Density and volume per atom of crystals of two elements

For 20 crystals of two elements, the density and volume per atom given below were calculated with r2SCAN using ABINIT 10.8.3.

```json
[
  {"crystal": "PtMo", "structure": "WC type", "density (g/cm³)": 15.8, "volume per atom (Å³)": 15.33},
  {"crystal": "WC", "structure": "WC type", "density (g/cm³)": 15.5, "volume per atom (Å³)": 10.48},
  {"crystal": "Ta2C", "structure": "CdI2 type", "density (g/cm³)": 15.0, "volume per atom (Å³)": 13.83},
  {"crystal": "PtSn", "structure": "NiAs type", "density (g/cm³)": 12.8, "volume per atom (Å³)": 20.38},
  {"crystal": "PtTe", "structure": "R-3m", "density (g/cm³)": 11.2, "volume per atom (Å³)": 23.83},
  {"crystal": "NbRh", "structure": "P4/mmm", "density (g/cm³)": 10.4, "volume per atom (Å³)": 15.67},
  {"crystal": "PdTe", "structure": "NiAs type", "density (g/cm³)": 8.8, "volume per atom (Å³)": 22.11},
  {"crystal": "TlCl", "structure": "CsCl type", "density (g/cm³)": 7.1, "volume per atom (Å³)": 28.18},
  {"crystal": "CdO2", "structure": "CdI2 type", "density (g/cm³)": 6.7, "volume per atom (Å³)": 11.88},
  {"crystal": "MoSi2", "structure": "I4/mmm", "density (g/cm³)": 6.3, "volume per atom (Å³)": 13.38},
  {"crystal": "SnS", "structure": "rock salt", "density (g/cm³)": 5.1, "volume per atom (Å³)": 24.39},
  {"crystal": "Ti2O", "structure": "CdI2 type", "density (g/cm³)": 5.1, "volume per atom (Å³)": 12.23},
  {"crystal": "TiSi", "structure": "Amm2", "density (g/cm³)": 4.4, "volume per atom (Å³)": 14.36},
  {"crystal": "TiSi", "structure": "Cmmm", "density (g/cm³)": 4.4, "volume per atom (Å³)": 14.38},
  {"crystal": "TiO2", "structure": "P4_2/mnm", "density (g/cm³)": 4.2, "volume per atom (Å³)": 10.44},
  {"crystal": "TiSi2", "structure": "Immm", "density (g/cm³)": 4.1, "volume per atom (Å³)": 13.96},
  {"crystal": "MgSe", "structure": "wurtzite", "density (g/cm³)": 3.3, "volume per atom (Å³)": 26.30},
  {"crystal": "Be2C", "structure": "antifluorite", "density (g/cm³)": 2.5, "volume per atom (Å³)": 6.76},
  {"crystal": "KCl", "structure": "rock salt", "density (g/cm³)": 2.0, "volume per atom (Å³)": 31.15},
  {"crystal": "K2S", "structure": "antifluorite", "density (g/cm³)": 1.8, "volume per atom (Å³)": 33.96}
]
```

Among these crystals the density is highest for PtMo (15.8 g/cm³) and lowest for K2S (1.8 g/cm³). Here volume per atom gives no clear indication of density. The mean atomic mass, in u, divided by the volume per atom, in Å³, and multiplied by 1.6605 yields the density in g/cm³. The density averages 13.3 g/cm³ among the 3 crystals that contain platinum and 6.3 g/cm³ among the rest. The volume per atom of WC (10.48 Å³) is close to that of TiO2 (10.44 Å³), while the density is 15.5 g/cm³ and 4.2 g/cm³ respectively.